Films that contain tellurium, computed work function, band gap and mean nearest-neighbour distance

Calculations with PBEsol in VASP were carried out for 12 films that contain tellurium. The table gives the resulting work function, band gap and mean nearest-neighbour distance.

<table>
<tr><th>crystal</th><th>crystal structure</th><th>film</th><th>work function (eV)</th><th>band gap (eV)</th><th>mean nearest-neighbour distance (Å)</th></tr>
<tr><td>Cs2SnPbTe4(100)</td><td>–</td><td>7 Å, Cs at the surface</td><td>1.6</td><td>0.00</td><td>3.12</td></tr>
<tr><td>ZrTe(11-20)</td><td>NiAs type</td><td>5.5 Å</td><td>3.7</td><td>0.00</td><td>2.82</td></tr>
<tr><td>Nb5Te4(001)</td><td>I4/m</td><td>5.5 Å</td><td>4.1</td><td>0.00</td><td>2.71</td></tr>
<tr><td>CuAuTe(010)</td><td>Cmcm</td><td>17.7 Å</td><td>4.3</td><td>0.00</td><td>2.56</td></tr>
<tr><td>GaIn2Te2Se(11-20)</td><td>P3m1</td><td>8.4 Å</td><td>4.5</td><td>0.00</td><td>2.74</td></tr>
<tr><td>TlMo3Te3(0001)</td><td>P6_3/m</td><td>11.4 Å</td><td>4.6</td><td>0.00</td><td>2.79</td></tr>
<tr><td>MnNiTe2(11-20)</td><td>R-3m</td><td>7.6 Å</td><td>4.6</td><td>0.00</td><td>2.57</td></tr>
<tr><td>PdTe2(11-20)</td><td>CdI2 type</td><td>10.1 Å</td><td>4.7</td><td>0.00</td><td>2.61</td></tr>
<tr><td>ZnNiTe2(10-10)</td><td>P-3m1</td><td>14.6 Å</td><td>4.8</td><td>0.00</td><td>2.63</td></tr>
<tr><td>PtTe2(10-10)</td><td>CdI2 type</td><td>14.0 Å</td><td>4.9</td><td>0.00</td><td>2.65</td></tr>
<tr><td>CuTe(110)</td><td>rock salt</td><td>3.8 Å</td><td>5.0</td><td>0.00</td><td>2.54</td></tr>
<tr><td>PtTeSe(11-20)</td><td>P3m1</td><td>5.9 Å</td><td>5.1</td><td>0.00</td><td>2.51</td></tr>
</table>

Cs2SnPbTe4(100) shows the largest mean nearest-neighbour distance, 3.12 Å, whereas PtTeSe(11-20) shows the smallest, 2.51 Å. On the whole, the work function is smaller where the mean nearest-neighbour distance is larger, though the tendency is not strict. The tendency does not hold for PtTe2(10-10) and CuAuTe(010). Although the mean nearest-neighbour distance of PtTe2(10-10) is larger (2.65 Å, compared with 2.56 Å), its work function of 4.9 eV is larger than the 4.3 eV of CuAuTe(010).